# The density and volume per atom of crystals of space group R3m that contain carbon

Calculations with PBE in VASP 6.6.1 give the density and volume per atom of the 10 crystals of space group R3m that contain carbon collected in the table. Note the difference in kind: the mean atomic mass comes from the formula, not from the calculations.

| crystal | density (g/cm³) | volume per atom (Å³) | mean atomic mass (u) |
|---|---|---|---|
| ZrHf3CN3 | 11.7 | 12.026 | 85.09 |
| SrCu4TeC | 6.7 | 17.150 | 68.77 |
| TiWCN | 10.5 | 10.177 | 64.43 |
| TaNb3CN3 | 9.7 | 10.955 | 64.21 |
| PbCO3 | 6.4 | 13.945 | 53.44 |
| NbC | 6.2 | 14.106 | 52.46 |
| Ta2Si3C5 | 7.0 | 12.046 | 50.62 |
| Si6PbC | 4.1 | 19.474 | 48.47 |
| Si5Ge2C | 3.3 | 18.625 | 37.21 |
| Si3C2 | 3.0 | 11.819 | 21.66 |

Looking down the column for density, we find the highest value for ZrHf3CN3 (11.7 g/cm³) and the lowest for Si3C2 (3.0 g/cm³). There is a tendency for mean atomic mass and density to go together: a higher mean atomic mass generally comes with a higher density. Compare SrCu4TeC with TaNb3CN3. The mean atomic mass of SrCu4TeC is 68.77 u, that of TaNb3CN3 64.21 u, and yet the density of SrCu4TeC (6.7 g/cm³) is lower than that of TaNb3CN3 (9.7 g/cm³). SrCu4TeC falls below TaNb3CN3 in density despite its heavier atoms, because its volume per atom of 17.150 Å³ exceeds that of TaNb3CN3, 10.955 Å³, and density is the ratio of mean atomic mass to volume per atom.

These calculations cannot tell us whether every crystal listed can be made in practice, and several exist only on paper.